How crystals with the fluorite structure compare in Young's modulus, elastic constant C12, band gap and elastic constant C11

Calculations with optB88-vdW in SIESTA supply the Young's modulus, elastic constant C12, band gap and elastic constant C11 of 6 crystals with the fluorite structure, which the following table sets side by side.

```
crystal	Young's modulus (GPa)	C12 (GPa)	band gap (eV)	C11 (GPa)
PbF2	71	59.4	4.389	112.2
SrF2	88	46.0	6.729	126.3
HgF2	35	66.6	1.247	136.1
CdF2	71	63.0	2.888	167.2
CoSi2	165	130.2	0.000	217.7
ZrO2	289	100.5	3.256	533.0
```

The table shows an opposing tendency: a larger band gap usually goes with a lower elastic constant C12. With a band gap of 3.256 eV, ZrO2 outranks HgF2 at 1.247 eV. Its elastic constant C12, however, comes out higher: 100.5 GPa for ZrO2 against 66.6 GPa for HgF2. SrF2 has the largest band gap in the table, 6.729 eV, while CoSi2 has the smallest, 0.000 eV.